### Results for formation energy and mean nearest-neighbour distance of crystals that contain niobium

For 11 crystals that contain niobium, the formation energy and mean nearest-neighbour distance were calculated with MACE-MPA-0 in MACE, and the results are collected in the following table. It should be borne in mind that the mean atomic mass is determined by the chemical formula alone and was not calculated.

| crystal | structure | formation energy (eV/atom) | mean nearest-neighbour distance (Å) | mean atomic mass (u) |
|---|---|---|---|---|
| YNbO4 | C2/c | −3.271 | 1.98 | 41.0 |
| TaNbN2 | P-6 | −1.000 | 2.07 | 75.5 |
| RbNbO3 | Amm2 | −2.525 | 2.10 | 45.3 |
| Nb3VC2 | P3m1 | −0.500 | 2.15 | 58.9 |
| TaNbN | Cm | −0.891 | 2.16 | 96.0 |
| TiNb7N8 | Pmmm | −1.043 | 2.18 | 50.6 |
| Sr2ZrNbO6 | Fm-3m | −3.116 | 2.22 | 45.5 |
| NbCu5 | R-3c | 0.153 | 2.60 | 68.4 |
| NbSiAs | P4/nmm | −0.608 | 2.63 | 65.3 |
| Ta3Nb3Ge2 | R32 | −0.257 | 2.64 | 120.9 |
| TaNbGa6 | Cmme | −0.249 | 2.67 | 86.5 |

The mean atomic mass and the formation energy are broadly related in the same sense, a higher mean atomic mass usually going with a higher formation energy. Comparison of TaNbN2 with Nb3VC2 shows a departure from this pattern. The mean atomic mass of TaNbN2 is higher (75.5 u compared with 58.9 u), whereas its formation energy is lower (−1.000 eV/atom compared with −0.500 eV/atom). Of the crystals listed, 3 contain oxygen. Their mean formation energy is −2.971 eV/atom, against −0.549 eV/atom for the others. Among the crystals listed, NbCu5 has the highest formation energy, at 0.153 eV/atom, whereas the lowest formation energy, −3.271 eV/atom, belongs to YNbO4.